The lattice parameter c, band gap and mean nearest-neighbour distance of crystals of space group R-3m that contain oxygen

Calculations with optB88-vdW in CP2K gave the lattice parameter c, band gap and mean nearest-neighbour distance of 10 crystals of space group R-3m that contain oxygen. The table below shows the results. Unlike the other values, the mean atomic mass follows directly from the formula.

| crystal | c (Å) | band gap (eV) | mean atomic mass (u) | mean nearest-neighbour distance (Å) |
|---|---|---|---|---|
| ScAgO2 | 18.815 | 2.066 | 46.2 | 2.112 |
| CoPdO2 | 17.954 | 0.000 | 49.3 | 1.940 |
| CoPtO2 | 17.958 | 0.000 | 71.5 | 1.940 |
| RbLaO2 | 19.622 | 3.369 | 64.1 | 2.608 |
| YCuO2 | 17.238 | 2.618 | 46.1 | 1.956 |
| LaAgO2 | 18.723 | 2.805 | 69.7 | 2.167 |
| Rb2Sn2O3 | 14.962 | 1.179 | 65.2 | 2.386 |
| RbYO2 | 19.479 | 3.581 | 51.6 | 2.468 |
| RbScO2 | 19.194 | 3.240 | 40.6 | 2.339 |
| GaAgO2 | 18.879 | 0.530 | 52.4 | 2.052 |

RbLaO2 has the largest lattice parameter c in the table (19.622 Å). The smallest belongs to Rb2Sn2O3 (14.962 Å). The lattice parameter c and the band gap tend to rise together. A larger lattice parameter c usually goes with a larger band gap. Compare GaAgO2 and YCuO2. The lattice parameter c is 18.879 Å for GaAgO2 and 17.238 Å for YCuO2. The band gap is 0.530 eV for GaAgO2 and 2.618 eV for YCuO2. So GaAgO2 has the larger lattice parameter c but the smaller band gap. Down the group, the lattice parameter c rises at each step: RbScO2 19.194 Å, RbYO2 19.479 Å, RbLaO2 19.622 Å.